## A table of work function, surface energy and mean nearest-neighbour distance for films that contain vanadium

Here we look at 8 films that contain vanadium. Their work function, surface energy and mean nearest-neighbour distance were calculated with PBEsol, using VASP, and are given in the table.

| crystal | crystal structure | film | work function (eV) | surface energy (J/m²) | mean nearest-neighbour distance (Å) |
|---|---|---|---|---|---|
| VNi2(010) | Immm | 8.8 Å | 4.6 | 3.238 | 2.4587 |
| VSiC2(11-20) | R3m | 9.2 Å | 4.5 | 2.324 | 1.8608 |
| Ti2V2CN(100) | C2/m | 6.8 Å | 3.6 | 2.708 | 1.9765 |
| VMo3(010) | Cmmm | 4.4 Å | 4.6 | 3.033 | 2.5203 |
| ZrVN2(10-10) | R-3m | 3.6 Å | 3.8 | 2.181 | 1.9824 |
| Ta2VSi6(001) | C222 | 6.5 Å | 4.1 | 2.560 | 2.5330 |
| TiVSi2(010) | Cmmm | 4.2 Å | 3.9 | 1.421 | 2.5138 |
| VCoSi(110) | half-Heusler | 11.4 Å | 4.5 | 2.988 | 2.2722 |

Most of the time, the crystals whose surface energy is higher are also the ones whose work function is larger. This does not hold for Ti2V2CN(100) and VSiC2(11-20), though: the surface energy of Ti2V2CN(100) is higher (2.708 J/m² compared with 2.324 J/m²), yet its work function is smaller than that of VSiC2(11-20) (3.6 eV compared with 4.5 eV). VNi2(010) comes out with the highest surface energy in the table, 3.238 J/m², while TiVSi2(010) has the lowest, 1.421 J/m².